For this exercise, 7 crystals of space group Fm-3m that contain germanium were calculated with PBEsol in CP2K 2026.2, and the table gives their band gap, lattice parameter a and density. The mean atomic mass in the table is simply derived from the formula of each crystal.

```
crystal    band gap (eV)   a (Å)  mean atomic mass (u)  density (g/cm³)
Ca6SiGeN2           0.00  9.5612                    37              2.8
Ba2ZrGeO6           3.38  8.1380                    53              6.6
Sr2HfGeO6           4.22  7.9157                    52              7.0
TiGe2SnO6           1.76  7.9111                    41              5.5
Ca2SiGeO6           1.56  7.3662                    28              4.6
In3Ge               0.00  7.3091                   104              7.1
Cd3Ge               0.00  6.9848                   102              8.0
```

Here the density and the lattice parameter a tend to move in opposite directions. Check Ba2ZrGeO6 and Ca2SiGeO6 for yourself. Ba2ZrGeO6 has the higher density (6.6 g/cm³, against 4.6 g/cm³ for Ca2SiGeO6), yet its lattice parameter a (8.1380 Å) is larger than that of Ca2SiGeO6 (7.3662 Å).